**Table: mean nearest-neighbour distance, formation energy, density of states near the Fermi level and lattice parameter c of crystals of space group I4mm that contain selenium**

We ran PBEsol calculations in GPAW for 6 crystals of space group I4mm that contain selenium. The table gives the resulting mean nearest-neighbour distance, formation energy, density of states near the Fermi level and lattice parameter c for each of them.

| crystal | mean nearest-neighbour distance (Å) | formation energy (eV/atom) | DOS within 0.2 eV of the Fermi level (states/eV per atom) | c (Å) |
|---|---|---|---|---|
| TaVSe5 | 2.335 | -0.17 | 0.661 | 11.702 |
| ZrMoSe5 | 2.397 | -0.24 | 0.634 | 12.380 |
| TaNbSe5 | 2.426 | -0.22 | 0.523 | 11.901 |
| TaSbSe5 | 2.487 | 0.10 | 0.431 | 14.801 |
| BaCuSnSe4 | 2.746 | -0.51 | 0.593 | 16.658 |
| BaBiSe2Br | 3.018 | -1.06 | 0.255 | 14.725 |

TaVSe5 has the highest density of states near the Fermi level of all entries (0.661 states/eV per atom), while BaBiSe2Br has the lowest (0.255 states/eV per atom). Crystals with a higher density of states near the Fermi level mostly have a smaller mean nearest-neighbour distance. BaCuSnSe4 and TaNbSe5 go against this tendency. With a density of states near the Fermi level of 0.593 states/eV per atom, BaCuSnSe4 is above TaNbSe5 (0.523 states/eV per atom), while the mean nearest-neighbour distance of BaCuSnSe4, 2.746 Å, is larger than that of TaNbSe5, 2.426 Å.